Young's modulus, volume per atom, transverse speed of sound and Poisson's ratio of crystals of space group I-4m2

The table below gives calculated values of the Young's modulus, volume per atom, transverse speed of sound and Poisson's ratio for 12 crystals of space group I-4m2. All calculations used PET-OMat-S as implemented in UPET 0.3.1.

| crystal | Young's modulus (GPa) | volume per atom (Å³) | transverse speed of sound (km/s) | Poisson's ratio |
|---|---|---|---|---|
| Ga2InSbN2 | 48.59 | 18.4 | 1.692 | 0.40 |
| Mg5TeSe4 | 38.93 | 28.4 | 2.092 | 0.34 |
| Mn3SeS2 | 49.78 | 23.7 | 2.272 | 0.34 |
| Zn2Cd3TeS4 | 51.79 | 25.4 | 2.021 | 0.34 |
| Zn2HgS3 | 68.74 | 22.3 | 2.220 | 0.31 |
| HfFePdSi2 | 201.14 | 14.6 | 2.919 | 0.31 |
| In3As2N | 74.05 | 24.4 | 2.220 | 0.30 |
| ZrFePdSi2 | 203.41 | 14.8 | 3.364 | 0.30 |
| Ca3LaIn4 | 53.53 | 29.5 | 2.053 | 0.26 |
| Li2NiCuO4 | 190.51 | 8.7 | 4.005 | 0.24 |
| LiLaSb2O7 | 114.97 | 14.2 | 2.959 | 0.23 |
| GaB2PN2 | 359.96 | 9.7 | 5.956 | 0.19 |

The Poisson's ratio ranges from 0.19 for GaB2PN2 to 0.40 for Ga2InSbN2. Crystals with a higher Poisson's ratio tend to have a lower Young's modulus. For HfFePdSi2 and Ca3LaIn4, the trend does not hold: the Poisson's ratio is 0.31 for HfFePdSi2 and 0.26 for Ca3LaIn4, whereas the Young's modulus is 201.14 GPa and 53.53 GPa, respectively, so the Young's modulus of HfFePdSi2 is higher.